### Point defects in crystals that contain silicon compared by change in volume per atom and distance to the site's neighbours

For 11 point defects in crystals that contain silicon, change in volume per atom and distance to the site's neighbours were calculated with PBEsol in VASP 6.6.1 and are tabulated below.

```
crystal   crystal structure                      defect  change in volume (%)  mean distance to neighbours (Å)
Mg2SiO4              spinel                      25% Ga                 2.950                            1.856
Ni2SiO4              spinel                    12.5% Ga                 0.767                            1.871
SiC             zinc blende                     6.25% N                -0.856                            1.906
SiO2               P4_12_12                    12.5% Sb                 5.205                            1.976
Si2GeN4                  Pm                     12.5% S                10.086                            2.156
Be4NiSi               F-43m  Zn-doped, cell of 24 atoms                 3.848                            2.189
SiGeSn                P-3m1                       25% P                -0.576                            2.421
Si                  diamond  Al-doped, cell of 32 atoms                 0.775                            2.425
Si5Ge3                   Pm                      20% As                 2.120                            2.472
PtSi                   Pnma                    12.5% Sb                 4.828                            2.760
Mg14SiSb              P-6m2                    7.14% Li                -1.236                            3.132
```

Across the table, the change in volume per atom gives little indication of the distance to the site's neighbours.